The following 8 crystals that contain magnesium were calculated with G0W0@PBE in ABINIT, and the table gives their minimum direct gaps. All calculations used geometries relaxed beforehand with PBEsol. The column of mean atomic mass is included for reference and is determined by composition alone.

```json
[
  {"crystal": "MgHg2S3", "structure": "P3m1", "minimum direct gap (eV)": 0.8, "mean atomic mass (u)": 86.9},
  {"crystal": "CaMg2BiAs", "structure": "P3m1", "minimum direct gap (eV)": 1.1, "mean atomic mass (u)": 74.5},
  {"crystal": "MgCd2SeS2", "structure": "P3m1", "minimum direct gap (eV)": 1.9, "mean atomic mass (u)": 65.4},
  {"crystal": "CaMg2As2", "structure": "P-3m1", "minimum direct gap (eV)": 2.3, "mean atomic mass (u)": 47.7},
  {"crystal": "MgZn2O3", "structure": "P3m1", "minimum direct gap (eV)": 2.6, "mean atomic mass (u)": 33.8},
  {"crystal": "MgSe", "structure": "zinc blende", "minimum direct gap (eV)": 4.1, "mean atomic mass (u)": 51.6},
  {"crystal": "MgS", "structure": "rock salt", "minimum direct gap (eV)": 5.3, "mean atomic mass (u)": 28.2},
  {"crystal": "NaMgHBr2", "structure": "Pmmm", "minimum direct gap (eV)": 6.0, "mean atomic mass (u)": 41.6}
]
```

The minimum direct gap ranges from 0.8 eV for MgHg2S3 to 6.0 eV for NaMgHBr2. A larger minimum direct gap mostly goes with a lower mean atomic mass in this set. MgSe and CaMg2As2 do not follow this tendency. MgSe has the larger minimum direct gap (4.1 eV against 2.3 eV), but its mean atomic mass (51.6 u) is higher than that of CaMg2As2 (47.7 u).